# Table: density of states near the Fermi level and net spin moment per atom for crystals of four elements

All values below come from LDA calculations in SIESTA 5.4.2 and give the density of states near the Fermi level and net spin moment per atom of 11 crystals of four elements. These calculations use structures relaxed earlier with PBEsol.

| crystal | DOS within 0.2 eV of the Fermi level (states/eV per atom) | net moment per atom (μB) |
|---|---|---|
| Co2Ni2SiGe (P-6m2) | 0.727 | 0.000 |
| Co3Ni3Si2Ge (Pm) | 0.925 | 0.141 |
| SrMnCoAs2 (I-4m2) | 0.786 | 0.163 |
| AlCoCuRu (I-4m2) | 1.089 | 0.325 |
| MnCu2SnSe4 (I-42m) | 0.224 | 0.584 |
| Mn3Ni2AgP3 (Amm2) | 0.633 | 0.673 |
| HfFeNO (R3m) | 0.518 | 0.750 |
| MnFe2Pd5Pt2 (P4mm) | 1.053 | 1.161 |
| Mn2NiPdSb2 (R3m) | 0.254 | 1.335 |
| Mn2NiAuSb2 (R3m) | 0.318 | 1.468 |
| MnFeNiPd (Pmm2) | 0.978 | 1.759 |

Knowing the net spin moment per atom of a crystal here says little about its density of states near the Fermi level. The largest net spin moment per atom belongs to MnFeNiPd (1.759 μB), the smallest to Co2Ni2SiGe (0.000 μB). The 4 crystals that contain cobalt have a mean net spin moment per atom of 0.157 μB, the rest 1.104 μB.